**Computed band gaps of crystals that contain indium**

The table lists 13 crystals that contain indium with their band gaps, calculated with revPBE in FLEUR. All structures were taken after a relaxation with PBE. Unlike the other columns, the mean atomic mass comes directly from the formula, not from the calculations.

| crystal | mean atomic mass (u) | band gap (eV) |
|---|---|---|
| InAuTe2 (I4/mcm) | 141.75 | 0.0 |
| In2AuSn2 (C2/m) | 132.81 | 0.0 |
| In3Sn (Cmmm) | 115.79 | 0.0 |
| In3I2Br (P-6m2) | 113.03 | 1.2 |
| AlIn3Sb3As (Pm) | 101.46 | 0.0 |
| InCd2P (Cmcm) | 92.65 | 0.0 |
| LiIn2 (CdI2 type) | 78.86 | 0.0 |
| AlInAsP (Pmm2) | 61.92 | 1.0 |
| GaInP2 (P-4m2) | 61.62 | 0.9 |
| InTlF6 (R-3) | 54.15 | 2.8 |
| ZnIn2O4 (spinel) | 51.29 | 1.3 |
| ScInN2 (Cmmm) | 46.95 | 1.1 |
| ScInO3 (I4/mcm) | 41.55 | 1.5 |

A larger band gap tends to go with a lower mean atomic mass in this table. In3I2Br and LiIn2 go against this tendency: In3I2Br has the larger band gap (1.2 eV against 0.0 eV), yet its mean atomic mass, 113.03 u, is higher than that of LiIn2, 78.86 u. Another exception is InTlF6 compared with ScInN2. Although InTlF6 has the larger band gap, 2.8 eV against 1.1 eV for ScInN2, it has a higher mean atomic mass: 54.15 u against 46.95 u.